Computed electron affinity, band gap and ionisation energy across films that contain magnesium

This section collects electron affinity, band gap and ionisation energy for 8 films that contain magnesium. The values are results of PBE0@PBE calculations carried out with GPAW 26.7.0. Structural relaxation had been done separately, with PBEsol, prior to the calculations reported here.

| crystal | crystal structure | film | electron affinity (eV) | band gap (eV) | ionisation energy (eV) |
|---|---|---|---|---|---|
| Mg2ZnO3(001) | I4/mmm | 19.0 Å | 1.6 | 4.8 | 6.36 |
| Mg3P2(11-20) | P-3m1 | 10.3 Å | 3.0 | 2.2 | 5.13 |
| MgCdTe2(110) | I-42d | 4.6 Å | 2.7 | 3.8 | 6.50 |
| Mg2SnO4(010) | Pbam | 14.7 Å | 3.0 | 5.4 | 8.40 |
| MgCdSe2(110) | I-42d | 12.7 Å | 3.5 | 3.5 | 7.02 |
| MgZnO2(11-20) | R3m | 8.1 Å | 3.0 | 4.4 | 7.40 |
| MgZn2Te2Se(100) | Imm2 | 4.3 Å | 2.5 | 4.0 | 6.52 |
| MgWO4(001) | P2/c | 4.9 Å | 2.3 | 7.0 | 9.35 |

There is a general tendency for the ionisation energy to be higher in crystals whose band gap is larger. Against this trend, Mg2ZnO3(001) has a larger band gap than MgCdSe2(110) (4.8 eV versus 3.5 eV), and still the ionisation energy of Mg2ZnO3(001) is lower: 6.36 eV against 7.02 eV. The largest band gap in the table belongs to MgWO4(001), at 7.0 eV, and the smallest to Mg3P2(11-20), at 2.2 eV. Crystals that contain oxygen, of which there are 4, show a mean band gap of 5.4 eV, while the other crystals average 3.4 eV.